Here are 14 crystals of four elements with their bulk modulus and density. These values come from MACE-MPA-0 calculations run in MACE 0.3.16. A word of caution: this kind of calculation says nothing about whether each crystal can actually be made, and some are known only on paper.

\begin{tabular}{lrrr}
\hline
crystal & structure & bulk modulus (GPa) & density (g/cm³) \\
\hline
TiNbW2C4 & Pmm2 & 359.12 & 10.805 \\
MgZn2TeS2 & Imm2 & 50.66 & 3.949 \\
TaNbAg2O6 & P4/m & 159.60 & 7.669 \\
AlGaIn2Sb4 & R3m & 44.06 & 5.130 \\
Ta4VCr2N7 & C2/m & 230.00 & 11.701 \\
Ba2MnCrO6 & P4/mmm & 108.42 & 6.071 \\
InBAsP & Pmn2\_1 & 64.45 & 4.901 \\
Y2Si3N4O3 & P-42\_1m & 167.34 & 4.224 \\
Al6Sb2As3P & P3m1 & 68.80 & 4.665 \\
CoPtRu2Si4 & Pm & 189.13 & 8.608 \\
FeCo2Ni2Ru & Pm & 187.91 & 9.287 \\
TiNb3C2N2 & P-6m2 & 295.76 & 7.282 \\
ScNbGe2O6 & Amm2 & 76.56 & 4.400 \\
Cs2TlMoF6 & Fm-3m & 25.59 & 4.973 \\
\hline
\end{tabular}

Of all the entries, MgZn2TeS2 has the lowest density (3.949 g/cm³), while Ta4VCr2N7 has the highest (11.701 g/cm³). As a rough rule, crystals with a higher bulk modulus here also tend to have a higher density, though not in every case. Compare Y2Si3N4O3 with AlGaIn2Sb4. Although Y2Si3N4O3 has the higher bulk modulus, 167.34 GPa against 44.06 GPa, its density of 4.224 g/cm³ is lower than that of AlGaIn2Sb4, 5.130 g/cm³.